### Minimum direct gap and electron affinity of films that contain oxygen

Each row of the table is one of 13 films that contain oxygen. The columns give the minimum direct gap and electron affinity from LDA calculations. CP2K was used for all of them. The atomic positions and cells had already been relaxed with PBEsol.

```
crystal             crystal structure                     film  minimum direct gap (eV)  electron affinity (eV)
YScO3(11-20)                      R3c                   11.1 Å                    3.605                     2.7
AlAgO2(11-20)                    R-3m                    8.6 Å                    1.432                     4.1
Y2O3(0001)                       R-3c                   12.5 Å                    2.557                     1.3
InCuO2(11-20)                P6_3/mmc                    5.0 Å                    0.277                     4.7
GeO2(100)                        Pbcn                    8.7 Å                    1.767                     7.0
Mg3ZnO4(11-20)                   R-3m                    6.0 Å                    1.290                     3.8
ScGaO3(100)                      C2/m                   18.8 Å                    3.404                     3.4
Zr2Ge4SeO11(10-11)                  –  12 Å, Se at the surface                    2.185                     4.0
Sc2SnO5(001)                     Cmcm                    5.2 Å                    3.121                     2.2
ScIn2Cu3O6(010)                  C2/m                    4.9 Å                    0.773                     4.3
MgZn3O4(010)                       Cm                    6.5 Å                    1.764                     4.5
MgZnO2(11-20)                    P3m1                    8.2 Å                    2.017                     4.0
TiGeO4(100)                      Cmmm                   12.8 Å                    1.420                     6.5
```

Of all crystals in the table, GeO2(100) has the largest electron affinity, at 7.0 eV. The smallest electron affinity belongs to Y2O3(0001), at 1.3 eV. Look at the electron affinity and the minimum direct gap side by side. Where the electron affinity is larger, the minimum direct gap is mostly smaller.

GeO2(100) and Mg3ZnO4(11-20) do not fit the tendency. GeO2(100) has a larger electron affinity (7.0 eV, against 3.8 eV for Mg3ZnO4(11-20)). Its minimum direct gap is larger all the same (1.767 eV, against 1.290 eV). Among the crystals that contain germanium, 3 in all, the mean electron affinity is 5.8 eV. Among the remaining ones it is 3.5 eV.